Computed substitution energy and density of states near the Fermi level of selected titanium-doped crystals that contain nitrogen

For 6 titanium-doped crystals that contain nitrogen, the substitution energy and density of states near the Fermi level given below were obtained from LDA calculations performed in VASP.

```
crystal,crystal structure,defect,substitution energy (eV),DOS within 0.4 eV of the Fermi level (states/eV per atom)
HfNbCN,R3m,"Ti-doped, cell of 28 atoms",0.3,0.31
MoN,P6_3mc,"Ti-doped, cell of 32 atoms",-2.4,0.42
Sc2VN3,P-3m1,"Ti-doped, cell of 24 atoms",-1.4,0.32
TaNb3CN3,P4mm,"Ti-doped, cell of 32 atoms",-1.6,0.41
YSc2N3,P-3m1,"Ti-doped, cell of 24 atoms",0.2,0.09
HfN,rock salt,"Ti-doped, cell of 32 atoms",0.2,0.28
```

Ti-doped HfNbCN has the highest substitution energy in the table (0.3 eV), and Ti-doped MoN the lowest substitution energy (-2.4 eV). Crystals with a higher density of states near the Fermi level tend to have a lower substitution energy. Ti-doped HfNbCN and Ti-doped YSc2N3 depart from this tendency. Ti-doped HfNbCN has the higher density of states near the Fermi level (0.31 states/eV per atom against 0.09 states/eV per atom), yet its substitution energy (0.3 eV) is higher than that of Ti-doped YSc2N3 (0.2 eV).

The defects considered carry no charge, and the energies refer to exchange of atoms with the pure elements.